Calculations with PBE, carried out in VASP, give the density and volume per atom of the 10 crystals of space group P1 listed below. Unlike the other columns, the mean atomic mass is not calculated but follows directly from the formula.

| crystal | density (g/cm³) | mean atomic mass (u) | volume per atom (Å³) |
|---|---|---|---|
| LiBe | 1.11 | 8 | 11.98 |
| NaCl | 2.08 | 29 | 23.37 |
| Si3S2 | 2.46 | 30 | 20.07 |
| Mg4Au | 3.65 | 59 | 26.75 |
| Y3AlN4 | 5.25 | 44 | 13.84 |
| Al2InN3 | 5.87 | 35 | 9.94 |
| In2SbSe3 | 6.13 | 98 | 26.54 |
| Sb | 6.70 | 122 | 30.16 |
| TaPbO4 | 8.91 | 75 | 14.05 |
| Au7Pt9 | 19.72 | 196 | 16.50 |

Au7Pt9 has the highest density in the table, 19.72 g/cm³, and LiBe the lowest density, 1.11 g/cm³. On the whole, a higher density goes with a higher mean atomic mass in this table.

For Al2InN3 and Mg4Au the tendency does not hold. With 5.87 g/cm³, the density of Al2InN3 is higher than the 3.65 g/cm³ of Mg4Au, yet its mean atomic mass, 35 u, is lower than 59 u. Since density is mean atomic mass divided by volume per atom, heavier atoms can be offset by a larger volume. This is what happens for Mg4Au, whose volume per atom is 26.75 Å³ against 9.94 Å³ for Al2InN3, which makes Mg4Au the less dense crystal.

As a rule, volumes calculated with PBE are slightly too large, which leads to densities that are slightly too low.